Calculated lattice parameter a and shear modulus for crystals of space group Imm2 that contain phosphorus

The table lists lattice parameter a and shear modulus for 13 crystals of space group Imm2 that contain phosphorus. All values were calculated with PBEsol in the unnamed plane-wave code.

\begin{tabular}{lrr}
\hline
crystal & a (Å) & shear modulus (GPa) \\
\hline
AlGaInP3 & 3.948 & 42.0 \\
In5AsP3N & 4.075 & 31.5 \\
Al5AsP3N & 3.768 & 48.4 \\
CuSi2P3 & 3.683 & 56.3 \\
Nb2AsP & 3.355 & 107.6 \\
Al2In3P5 & 4.037 & 37.0 \\
In5AsP4 & 4.188 & 31.1 \\
GaIn2P3 & 4.043 & 37.6 \\
Ga5SbAs2P2 & 4.004 & 43.0 \\
AgSi2P3 & 3.702 & 41.1 \\
Ga2SbAsP2 & 3.875 & 26.1 \\
AuSi2P3 & 3.750 & 45.9 \\
Al3AsP2 & 3.916 & 43.6 \\
\hline
\end{tabular}

Nb2AsP has the highest shear modulus, at 107.6 GPa. Ga2SbAsP2 has the lowest, at 26.1 GPa. As a rule, a higher shear modulus comes with a smaller lattice parameter a. The rule is not strict. Compare GaIn2P3 with Ga2SbAsP2. GaIn2P3 has the higher shear modulus: 37.6 GPa against 26.1 GPa. Its lattice parameter a is larger, though: 4.043 Å against 3.875 Å. Compare also Al3AsP2 with AgSi2P3. The shear modulus is higher for Al3AsP2 (43.6 GPa) than for AgSi2P3 (41.1 GPa). The lattice parameter a of Al3AsP2 (3.916 Å) is nevertheless larger than that of AgSi2P3 (3.702 Å). In the series CuSi2P3 56.3 GPa, AgSi2P3 41.1 GPa, AuSi2P3 45.9 GPa, one element moves down its group. The shear modulus neither rises nor falls throughout.